### Films with (110) faces: density of states near the Fermi level and work function

Each row of the table belongs to one of 13 films with (110) faces and shows its density of states near the Fermi level and work function, as the unnamed code calculates them with r2SCAN.

| crystal | crystal structure | film | DOS within 0.2 eV of the Fermi level (states/eV per atom) | work function (eV) |
|---|---|---|---|---|
| Al2Ni3Si(110) | – | 12 Å, Si at the surface | 0.4 | 4.99 |
| V(110) | bcc | 10.5 Å | 1.5 | 4.87 |
| TiAlRu2(110) | P4/mmm | 6.4 Å | 0.8 | 4.63 |
| NiW(110) | P4/mmm | 7.5 Å | 0.9 | 4.41 |
| Cu(110) | – | 11 Å, Cu at the surface | 0.3 | 4.37 |
| ZrRu(110) | CsCl type | 9.1 Å | 0.7 | 4.29 |
| HfTiSi2Ge2(110) | F222 | 4.3 Å | 0.5 | 4.12 |
| ZrHfC2(110) | P4/mmm | 9.4 Å | 0.1 | 3.98 |
| SrCu2N2(110) | P2/m | 10.0 Å | 0.6 | 3.50 |
| NbO(110) | Pm-3m | 16.8 Å | 0.4 | 3.17 |
| TiH2(110) | – | 8 Å, Ti at the surface | 0.4 | 3.09 |
| SrZn2Ag(110) | P4/mmm | 9.7 Å | 0.5 | 2.93 |
| Ca(110) | fcc | 9.8 Å | 1.2 | 2.87 |

The density of states near the Fermi level ranges from 0.1 states/eV per atom for ZrHfC2(110) to 1.5 states/eV per atom for V(110). The density of states near the Fermi level does not follow the work function in any clear way here. A similar work function, 4.41 eV for NiW(110) and 4.37 eV for Cu(110), does not bring a similar density of states near the Fermi level. The values are 0.9 states/eV per atom and 0.3 states/eV per atom.